The table lists the volume per atom, formation energy and band gap of 10 crystals that contain yttrium, calculated with PBEsol in VASP.

| crystal | structure | volume per atom (Å³) | formation energy (eV/atom) | band gap (eV) |
|---|---|---|---|---|
| YAl4N5 | Immm | 9.67 | −1.282 | 1.466 |
| YAl2InN4 | I-4m2 | 11.13 | −0.922 | 1.127 |
| YGaIn4N6 | P3 | 15.04 | −0.381 | 0.720 |
| YGaN2 | Pmc2_1 | 14.20 | −1.038 | 1.187 |
| YAg2PS4 | C2/m | 18.38 | −0.644 | 0.000 |
| Y5Ni2Bi | I4/mcm | 24.07 | −0.481 | 0.000 |
| Y3TaO7 | Cmcm | 12.98 | −3.528 | 3.462 |
| Y2AlRe2Sb | Amm2 | 20.48 | −0.273 | 0.000 |
| Y5Sb3 | P6_3/mcm | 26.59 | −1.025 | 0.000 |
| YAl2Ru3 | P6/mmm | 16.55 | −0.338 | 0.000 |

A larger volume per atom is, in most cases, accompanied by a smaller band gap. The trend does not hold for YGaN2 and YAl2InN4. Although the volume per atom of YGaN2 is larger (14.20 Å³ compared with 11.13 Å³), its band gap is larger, at 1.187 eV against 1.127 eV. PBEsol usually gives band gaps smaller than measured values.